For 9 films with (110) faces, density of states near the Fermi level and mean nearest-neighbour distance were calculated with PBEsol, using the unnamed code.

\begin{tabular}{lrrrr}
\hline
crystal & crystal structure & film & DOS within 0.2 eV of the Fermi level (states/eV per atom) & mean nearest-neighbour distance (Å) \\
\hline
IrO2(110) & rutile & 9.5 Å & 0.67 & 1.95 \\
TaAlCo2(110) & Heusler & 4.2 Å & 1.11 & 2.40 \\
TiVC2(110) & P4/mmm & 16.8 Å & 0.37 & 2.06 \\
Ga3Co2Ir(110) & P4/mmm & 8.3 Å & 0.67 & 2.45 \\
TiTaSi4(110) & F222 & 8.3 Å & 0.54 & 2.51 \\
Ta8Co(110) & I4/mmm & 20.3 Å & 0.94 & 2.73 \\
RaBa2(110) & – & 11 Å, Ba at the surface & 1.12 & 4.26 \\
Hf2TiC3(110) & I4/mmm & 9.1 Å & 0.17 & 2.19 \\
MgTi(110) & CsCl type & 14.1 Å & 1.39 & 2.77 \\
\hline
\end{tabular}

The highest density of states near the Fermi level belongs to MgTi(110) (1.39 states/eV per atom), the lowest to Hf2TiC3(110) (0.17 states/eV per atom). A higher density of states near the Fermi level is mostly found in crystals whose mean nearest-neighbour distance is larger. Compare TiTaSi4(110) and TaAlCo2(110): the mean nearest-neighbour distance is larger for TiTaSi4(110) (2.51 Å, against 2.40 Å), but the density of states near the Fermi level is lower (0.54 states/eV per atom, against 1.11 states/eV per atom).